Computed densities of states near the Fermi level for a set of crystals of two elements

Listed below are 18 crystals of two elements together with their densities of states near the Fermi level, as calculated with LDA in ABINIT. These calculations start from structures previously relaxed with PBEsol. It should be kept in mind that the mean atomic mass follows from the formula alone and is not a computed result.

```
crystal               mean atomic mass (u)  DOS within 0.2 eV of the Fermi level (states/eV per atom)
AlB2 (P6/mmm)                         16.2                                                       0.13
SiC (NiAs type)                       20.0                                                       0.12
CrB (Cmcm)                            31.4                                                       0.67
TiSi (Pnma)                           38.0                                                       0.30
GeC (rock salt)                       42.3                                                       0.42
NbC (rock salt)                       52.5                                                       0.36
Si2Sn (antifluorite)                  58.3                                                       0.60
Si2Sn (I4/mmm)                        58.3                                                       0.46
Si2Sn (P6/mmm)                        58.3                                                       0.55
WO2 (P4_2/mnm)                        71.9                                                       0.25
HfN (WC type)                         96.2                                                       0.74
HfN (rock salt)                       96.2                                                       0.30
InRh (CsCl type)                     108.9                                                       0.58
AlPt (P2_13)                         111.0                                                       0.21
WMo3 (Pmma)                          117.9                                                       0.58
GaAu (P2_13)                         133.3                                                       0.30
TaW2 (I4/mmm)                        182.9                                                       0.37
PtBi (NiAs type)                     202.0                                                       0.47
```

In this table, the density of states near the Fermi level and the mean atomic mass show no clear relation to each other. Of the crystals in the table, HfN (WC type) has the highest density of states near the Fermi level, at 0.74 states/eV per atom, and SiC the lowest, at 0.12 states/eV per atom.